For 15 crystals of space group P6_3/mmc, the table reports the density of states near the Fermi level and volume per atom. All entries come from optB88-vdW calculations that we run in CP2K.

```
crystal  DOS within 0.2 eV of the Fermi level (states/eV per atom)  volume per atom (Å³)
Sn                                                           0.056                37.541
RuSe2                                                        1.055                21.230
Mg3Au                                                        0.268                20.552
PtS2                                                         0.678                18.827
Li2CuSb                                                      0.070                18.722
SiS2                                                         0.126                18.381
Ag                                                           0.282                18.264
Hf2PbC                                                       0.369                18.113
Hf2SnC                                                       0.356                17.547
Al                                                           0.415                16.741
Li2CuAs                                                      0.073                15.315
Hf2CS                                                        0.168                14.909
Li2Pt                                                        0.140                13.738
Li2CuP                                                       0.082                13.702
NbC                                                          0.454                13.399
```

With 37.541 Å³, Sn reaches the largest volume per atom of the set. NbC marks the other end with 13.399 Å³. Across the table, the volume per atom gives no clear indication of the density of states near the Fermi level. Although the volume per atom of PtS2 (18.827 Å³) is close to that of Li2CuSb (18.722 Å³), their density of states near the Fermi level differs clearly, at 0.678 states/eV per atom and 0.070 states/eV per atom.